The table lists the mean nearest-neighbour distance and formation energy of 17 crystals that contain nickel, calculated with PBE in VASP 6.6.1. Mean atomic masses are given for reference and follow from the formulae.

| crystal | structure | mean atomic mass (u) | mean nearest-neighbour distance (Å) | formation energy (eV/atom) |
|---|---|---|---|---|
| NiAs2Se6 | P-31m | 75.8 | 2.51 | 0.1020 |
| Ni5Au2 | C2/m | 98.2 | 2.59 | 0.0880 |
| CoNiPtRu | Pmmm | 103.4 | 2.60 | 0.0875 |
| Ni3Ag3Sn2 | Pm | 92.1 | 2.63 | 0.0221 |
| Zn2Ni3Pd3N2 | P4mm | 65.4 | 2.09 | 0.0116 |
| Fe4Co3Ni | Im-3m | 57.4 | 2.46 | -0.0202 |
| NiCu6Pt | Fm-3m | 79.4 | 2.60 | -0.0516 |
| Al2NiAg | R3m | 55.1 | 2.60 | -0.0769 |
| Al6NiRu | P-6m2 | 40.2 | 2.49 | -0.4245 |
| Co3Ni2Si10 | Immm | 38.3 | 2.30 | -0.4535 |
| CoNi3Si3Ge | Pm | 49.0 | 2.30 | -0.4556 |
| ZrNiMoSi2 | I-4m2 | 60.4 | 2.49 | -0.4858 |
| Ni3Pd3Si2Ge | P-6 | 69.3 | 2.40 | -0.5708 |
| LiNiP | P4/nmm | 32.2 | 2.37 | -0.6203 |
| Al4NiPtIr2 | Pm | 93.3 | 2.52 | -0.7934 |
| FeNiC2O6 | R-3 | 23.5 | 1.46 | -1.1769 |
| La2ZnNiO6 | R-3 | 49.8 | 2.03 | -2.2682 |

As a tendency, a larger mean nearest-neighbour distance goes with a higher mean atomic mass. Compare Al6NiRu with Zn2Ni3Pd3N2: the mean nearest-neighbour distance is 2.49 Å against 2.09 Å, so larger for Al6NiRu, while the mean atomic mass of Al6NiRu is lower, 40.2 u against 65.4 u. A further exception is Al2NiAg against NiAs2Se6. Al2NiAg has the larger mean nearest-neighbour distance (2.60 Å against 2.51 Å), yet its mean atomic mass, at 55.1 u, is lower than the 75.8 u of NiAs2Se6.